Maximum atomic spin moment and maximum gap near the Fermi level of point defects in crystals that contain oxygen

For 10 point defects in crystals that contain oxygen, the maximum atomic spin moment and maximum gap near the Fermi level were calculated with vdW-DF2 using SIESTA, and the results are collected below. Before these calculations, all structures had been relaxed with r2SCAN.

```
crystal    crystal structure                            defect  max. spin moment of an atom (μB)  max. gap near the Fermi level (eV)
Mg5ZnO6                 C2/m         N-doped, cell of 24 atoms                             0.536                                 3.0
NbInO4                  P2/c        Cd-doped, cell of 24 atoms                             0.135                                 3.1
NiMoO4                  P2/c         F-doped, cell of 24 atoms                             1.446                                 0.3
MoO2                fluorite         F-doped, cell of 48 atoms                             1.639                                 0.3
LaNbO4                I4_1/a        Re-doped, cell of 48 atoms                             1.239                                 2.5
Rb3NbO8                I-42m         N-doped, cell of 24 atoms                             0.693                                 1.6
In2Si2O7                C2/m        Zn-doped, cell of 33 atoms                             0.153                                 3.0
YScSiO5                   C2  Y interstitial, cell of 33 atoms                             0.535                                 3.7
InHO2                 Pmn2_1  F interstitial, cell of 33 atoms                             0.310                                 1.3
Ba2ZrTiO6              Fm-3m         N-doped, cell of 40 atoms                             0.731                                 1.5
```

In general, where the maximum gap near the Fermi level is larger, the maximum atomic spin moment is smaller, with some exceptions. Re-doped LaNbO4 and the F interstitial in InHO2 go against this: Re-doped LaNbO4 has a maximum gap near the Fermi level of 2.5 eV and the F interstitial in InHO2 one of 1.3 eV, but the maximum atomic spin moment is 1.239 μB for Re-doped LaNbO4 and 0.310 μB for the F interstitial in InHO2, so that of Re-doped LaNbO4 is larger. The same break in the trend shows up for the Y interstitial in YScSiO5 and Zn-doped In2Si2O7. Although the Y interstitial in YScSiO5 has the larger maximum gap near the Fermi level of the two (3.7 eV versus 3.0 eV), its maximum atomic spin moment (0.535 μB) is larger than that of Zn-doped In2Si2O7 (0.153 μB).